Listed here are 9 crystals that contain hafnium with their formation energies. The values were calculated with PBE, using GPAW. The column of mean atomic mass is fixed by the formula of each crystal and is not a computed result.

| crystal | formation energy (eV/atom) | mean atomic mass (u) |
|---|---|---|
| Zr3HfC4 (P-43m) | -0.32 | 62.53 |
| HfTaNb2Si4 (Pmm2) | -0.34 | 82.20 |
| ZrHfC2 (P4/nmm) | -0.96 | 73.43 |
| Hf2SN2 (P-3m1) | -1.69 | 83.41 |
| MgHfIn2O6 (P-6m2) | -2.12 | 52.84 |
| HfSiGe2O8 (Pmmm) | -2.18 | 39.99 |
| HfTi2Pb3O9 (P4mm) | -2.34 | 69.32 |
| HfSi2SnO8 (P-4) | -2.47 | 40.11 |
| HfTi2GeO8 (P2/m) | -2.73 | 39.57 |

A higher formation energy generally goes with a higher mean atomic mass in this table, with some exceptions. One exception is Zr3HfC4: its formation energy of -0.32 eV/atom is higher than the -1.69 eV/atom of Hf2SN2, but its mean atomic mass, 62.53 u, is lower than that of Hf2SN2, 83.41 u. In this table the highest formation energy belongs to Zr3HfC4 (-0.32 eV/atom) and the lowest to HfTi2GeO8 (-2.73 eV/atom). The 5 crystals that contain oxygen have a mean formation energy of -2.37 eV/atom, against -0.83 eV/atom for the others.